The following data cover 6 crystals that contain strontium. Their mean nearest-neighbour distance and minimum direct gap were calculated with PBEsol+D3, using SIESTA.

```
crystal,mean nearest-neighbour distance (Å),minimum direct gap (eV)
BaSrCl4 (P4/mmm),3.0349,5.4
SrCaO4 (I422),1.8379,2.9
SrMgO4 (I422),1.8099,2.7
SrCaS2 (P4/mmm),2.8933,2.2
SrGaSiH (P3m1),2.0979,1.1
Sr2Sb2S3O2 (C2/m),2.3367,1.1
```

Within this set of crystals, the minimum direct gap cannot be read off from the mean nearest-neighbour distance. The values of mean nearest-neighbour distance span the interval between SrMgO4, with 1.8099 Å, and BaSrCl4, with 3.0349 Å.